# Calculated density and volume per atom of crystals that contain germanium

The table lists the density and volume per atom of 18 crystals that contain germanium, which I calculated with PET-MAD-S 1.6 in UPET 0.3.1. Unlike the other columns, the mean atomic mass follows directly from the formula.

```
crystal        structure  mean atomic mass (u)  density (g/cm³)  volume per atom (Å³)
LuAuGe            P6_3mc                   148            12.49                  19.7
Hf3TaSiGe           Aem2                   136            12.50                  18.1
Hg2GeSnSb3P           P1                   124             6.69                  30.7
Ge2SnPb               Pm                   118             6.42                  30.5
ScInGeTe4          I-4m2                   106             5.82                  30.3
BaHgGeSe4           Ama2                   104             5.61                  30.7
Cd2Ge2Sb3P            C2                    96             5.49                  29.0
VW2Si4Ge2           Fmmm                    75             9.14                  13.7
Cu2GePbS4            I-4                    67             5.11                  21.7
BeGeAs2             P3m1                    58             4.79                  20.1
SrAl2Ge2           P-3m1                    57             4.11                  23.2
CdCu2GeS4             P1                    55             4.62                  19.8
ZrHfGe2O6           Pmm2                    51             6.10                  13.9
Si7Ge               Amm2                    34             2.73                  20.4
Si3GeC2             Imm2                    30             3.83                  13.1
Si2GeN4               Pm                    26             3.98                  11.0
Si4GeC5            I-4m2                    25             3.82                  10.7
Li4Ti2SiGeO10      P-4m2                    21             3.41                  10.4
```

- Hf3TaSiGe has the highest density in the table (12.50 g/cm³), and Si7Ge has the lowest density (2.73 g/cm³).
- As a tendency, I see a higher mean atomic mass in the crystals whose density is higher.
- An exception to this tendency: ZrHfGe2O6 has a density of 6.10 g/cm³, above the 5.11 g/cm³ of Cu2GePbS4, but its mean atomic mass (51 u) is lower than that of Cu2GePbS4 (67 u).
- The lower density of Cu2GePbS4 comes from the room its atoms occupy. Its volume per atom is 21.7 Å³, compared with 13.9 Å³ for ZrHfGe2O6, and this outweighs its heavier atoms.
- VW2Si4Ge2 likewise does not follow the tendency when compared with ScInGeTe4. Its density is higher (9.14 g/cm³ versus 5.82 g/cm³), but its mean atomic mass is lower (75 u versus 106 u).
- More room per atom explains why ScInGeTe4 is less dense than VW2Si4Ge2. Its volume per atom of 30.3 Å³, against 13.7 Å³, more than makes up for its heavier atoms.

These calculations do not show whether all of these crystals can be made, and some of them exist only on paper.